This table gives calculated values of the change in volume per atom and density of states near the Fermi level for 17 point defects in crystals that contain aluminium. The calculations were carried out with LDA in the unnamed plane-wave code.

```
crystal      crystal structure                      defect  change in volume (%)  DOS within 0.4 eV of the Fermi level (states/eV per atom)
Al4Cu15                 P4/mmm                      25% Zn                -0.413                                                       0.29
HfAl3                   I4/mmm  Sc-doped, cell of 40 atoms                 0.182                                                       0.28
AlNi                 CsCl type  Cu-doped, cell of 32 atoms                -0.620                                                       0.44
Al8Co3Ni4Rh             P4/mmm                    6.25% Cd                 1.568                                                       0.50
Al4CuPt                   R-3m  Cd-doped, cell of 24 atoms                 1.576                                                       0.34
Al6CuIrMo                 I4mm  Au-doped, cell of 36 atoms                 1.272                                                       0.45
Ti5Al2C3                  R-3m  Mg-doped, cell of 40 atoms                 0.848                                                       0.34
TaAl3                   I4/mmm                    11.1% Zr                 1.088                                                       0.20
Al2Cu                   I4/mcm                      25% Ti                 6.084                                                       0.43
Al2Ga4PN5                 P3m1  Zn-doped, cell of 48 atoms                 0.033                                                       0.04
Al4RhRu3                 Im-3m  Ni-doped, cell of 32 atoms                -0.612                                                       0.63
AlCu                      C2/m  Ag-doped, cell of 30 atoms                 1.770                                                       0.18
Al2InBSb4                  R3m  Si-doped, cell of 32 atoms                 2.280                                                       0.12
Al5Ag                     P2/m  Ti-doped, cell of 36 atoms                -0.286                                                       0.40
Al3GaIn2As6               C2/m  Cd-doped, cell of 36 atoms                -0.348                                                       0.39
TiAlCu2                Heusler  Nb-doped, cell of 32 atoms                 0.604                                                       0.48
TiTaAl2                   C2/m  Pb-doped, cell of 36 atoms                 1.384                                                       0.59
```

Of all the entries, Cu-doped AlNi shows the smallest change in volume per atom and Al2Cu with 25% Ti the largest, with values of -0.620 % and 6.084 % respectively. No clear connection between the density of states near the Fermi level and the change in volume per atom can be seen among these crystals.